Table of outward shift of the neighbours and gap between filled and empty levels for point defects in crystals that contain tin

This table contains 9 point defects in crystals that contain tin together with their outward shift of the neighbours and gap between filled and empty levels, each calculated with PBEsol as implemented in VASP 6.6.1.

\begin{tabular}{lrrrr}
\hline
crystal & crystal structure & defect & mean outward shift of neighbours (Å) & gap between filled and empty levels (eV) \\
\hline
Si5SnC6 & P3m1 & Si vacancy (site 1 of 5), cell of 47 atoms & 0.24 & 0.0 \\
Na2CdSn & P6\_3/mmc & Cd-on-Sn antisite, cell of 32 atoms & -0.04 & 0.0 \\
HfSnO4 & Cmmm & Hf vacancy, cell of 23 atoms & 0.14 & 0.0 \\
CdSn3Pb2Te6 & P4/mmm & Cd-on-Te antisite (next to 1 Cd, 1 Pb and 4 Sn), cell of 24 atoms & -0.02 & 0.0 \\
Hf2Sn2SeS7 & Cm & Hf vacancy, cell of 23 atoms & 0.06 & 0.2 \\
Sn4Se3S5 & R3m & S-on-Sn antisite (next to 3 S and 3 Se), cell of 24 atoms & -0.13 & 0.5 \\
GeSn3O8 & P2/m & Ge-on-Sn antisite (site 1 of 2), cell of 24 atoms & -0.11 & 0.6 \\
Sn3Se2S4 & – & Se-on-S antisite (site 3 of 4), sheet, cell of 27 atoms & 0.01 & 1.0 \\
Si3GeSn2N8 & Pm & Ge-on-Si antisite (site 2 of 3), cell of 28 atoms & 0.08 & 1.8 \\
\hline
\end{tabular}

The data give no indication of a systematic dependence of the outward shift of the neighbours on the gap between filled and empty levels.